The table below lists the minimum direct gap and ionisation energy of 13 films with (110) faces. I calculated all values with TPSS in VASP 6.6.1. All calculations start from structures relaxed with another method, PBE.

```
crystal          crystal structure                   film  minimum direct gap (eV)  ionisation energy (eV)
HgSe(110)              zinc blende                  4.4 Å                      1.2                    5.43
GaSb(110)              zinc blende                 17.6 Å                      0.5                    4.46
Pb2TeS(110)                 P4/mmm                 12.6 Å                      0.7                    4.56
RbAu(110)                CsCl type                 11.9 Å                      1.0                    3.48
Cs2PtI2Br4(110)                  –  8 Å, I at the surface                      1.2                    5.81
MgSiN2(110)                  I-42d                  4.9 Å                      2.3                    4.99
Li2BrCl(110)                P4/mmm                 21.4 Å                      5.6                    6.93
In2Ge2O7(110)                 C2/m                 16.0 Å                      1.8                    7.41
SiO2(110)                   C222_1                 13.2 Å                      1.8                    6.54
NbN(110)                    I4_1md                  6.2 Å                      0.3                    2.80
Li3Sb(110)                   Fm-3m                  9.3 Å                      1.1                    3.81
SiS2(110)                    I-42d                 13.4 Å                      2.7                    6.86
AlP(110)               zinc blende                  3.9 Å                      2.6                    6.10
```

The ionisation energy ranges from 2.80 eV for NbN(110) up to 7.41 eV for In2Ge2O7(110). I see a tendency for minimum direct gap and ionisation energy to go up together, with some exceptions. Not every pair fits. The ionisation energy of AlP(110) is lower than that of In2Ge2O7(110) (6.10 eV against 7.41 eV), although the minimum direct gap of AlP(110) is larger (2.6 eV against 1.8 eV).